Here we look at 15 films with (010) faces. Their work function and density of states near the Fermi level were calculated in GPAW 26.7.0 with PBEsol, and the table below shows the results. The crystal structures used here had been relaxed beforehand with PBE.

```
crystal          crystal structure                     film  work function (eV)  DOS within 0.2 eV of the Fermi level (states/eV per atom)
CuAgS2(010)                 P2_1/c                    4.8 Å               5.825                                                       0.72
CuSe2(010)                    Pnnm                   12.5 Å               5.186                                                       0.52
Co2Rh(010)                    Immm                    5.4 Å               4.771                                                       1.84
PdPtGe2(010)                Pmn2_1                    5.8 Å               4.761                                                       0.58
Nb2AsP(010)                   Imm2                    8.6 Å               4.621                                                       0.75
TiVSi4(010)                   Amm2                    5.2 Å               4.587                                                       0.72
Si2Ge3Sn2C(010)                 Cm                    9.7 Å               4.435                                                       0.31
ZrHfSi2(010)                Pmc2_1                   10.6 Å               3.928                                                       0.65
ZrSi(010)                     Pnma                    5.7 Å               3.818                                                       0.42
ZrTiSi2(010)                Pmc2_1                   15.5 Å               3.806                                                       0.63
Zr3TiN2(010)                  Amm2                   15.4 Å               3.394                                                       0.77
Hf2CN(010)                    Pmmn                    6.9 Å               3.040                                                       0.23
BaSrMg2(010)                     –   8 Å, Ba at the surface               2.735                                                       0.98
Ba4Al2SbAs(010)                  –  10 Å, As at the surface               2.733                                                       0.90
Ba4Al2SbP(010)                   –   10 Å, P at the surface               2.679                                                       0.86
```

A plot of the work function against the density of states near the Fermi level would show the points scattered without a clear trend. The work function ranges from 2.679 eV for Ba4Al2SbP(010) up to 5.825 eV for CuAgS2(010). Grouping the crystals gives the following means for the work function: 2.716 eV for the 3 that contain barium, and 4.348 eV for the remainder.